# Density and mean nearest-neighbour distance in a set of crystals that contain platinum

The density and mean nearest-neighbour distance shown here for 9 crystals that contain platinum were obtained by calculation, with r2SCAN+rVV10 as the method and VASP 6.6.1 as the program.

```
crystal,structure,density (g/cm³),mean nearest-neighbour distance (Å)
ZrPt,CsCl type,12.818,2.8882
HfPt,CsCl type,17.218,2.8603
CaPt2,cubic Laves,12.828,2.8558
LaGa2Pt3,P6/mmm,13.165,2.6810
AlPt,CsCl type,12.864,2.6504
Nb2Al3Pt,P6_3/mmc,8.212,2.6256
PtSnSe4,P2/m,7.314,2.5551
PtMoSe4,P2/m,7.821,2.5308
PtWSe4,P2/m,8.778,2.5298
```

On the whole, crystals with a higher density also have a larger mean nearest-neighbour distance, though the pattern is not without exceptions. One exception is LaGa2Pt3 compared with ZrPt. Although the density of LaGa2Pt3 is higher, at 13.165 g/cm³ against 12.818 g/cm³, its mean nearest-neighbour distance of 2.6810 Å is smaller than the 2.8882 Å of ZrPt. We see the same kind of departure with PtWSe4 and PtSnSe4. Here the density is higher for PtWSe4 (8.778 g/cm³) than for PtSnSe4 (7.314 g/cm³), and still the mean nearest-neighbour distance of PtWSe4 is smaller, at 2.5298 Å as opposed to 2.5551 Å for PtSnSe4. The highest density in the table belongs to HfPt, at 17.218 g/cm³, and the lowest to PtSnSe4, at 7.314 g/cm³.